Crystals of four elements: Poisson's ratio, Young's modulus and elastic constant C44

Using MACE 0.3.16 at the MACE-MPA-0+D3(BJ) level, we obtained the Poisson's ratio, Young's modulus and elastic constant C44 of 8 crystals of four elements, as listed below.

| crystal | structure | Poisson's ratio | Young's modulus (GPa) | C44 (GPa) |
|---|---|---|---|---|
| Zr2Hf3Se7S3 | P3m1 | 0.200 | 58.1 | 10 |
| BiAsTe2S | R3m | 0.206 | 30.3 | 11 |
| Ca3Ag3As2P | P-62m | 0.263 | 107.0 | 45 |
| Sr2HfPbO6 | P4/m | 0.265 | 195.9 | 77 |
| YGaCO | P6_3mc | 0.290 | 183.1 | 58 |
| Mg2ZnCdO4 | R3m | 0.293 | 199.2 | 68 |
| Hf2AlPt2Sb | I-42d | 0.332 | 163.0 | 67 |
| SrTi2B2O7 | R32 | 0.418 | 37.0 | 8 |

Across the table, Young's modulus and elastic constant C44 broadly rise together. For Zr2Hf3Se7S3 and BiAsTe2S, the trend does not hold: the Young's modulus is 58.1 GPa for Zr2Hf3Se7S3 and 30.3 GPa for BiAsTe2S, whereas the elastic constant C44 is 10 GPa and 11 GPa, respectively, so the elastic constant C44 of Zr2Hf3Se7S3 is lower. Among the crystals listed, the highest elastic constant C44 is found for Sr2HfPbO6, at 77 GPa, while SrTi2B2O7 has the lowest, at 8 GPa.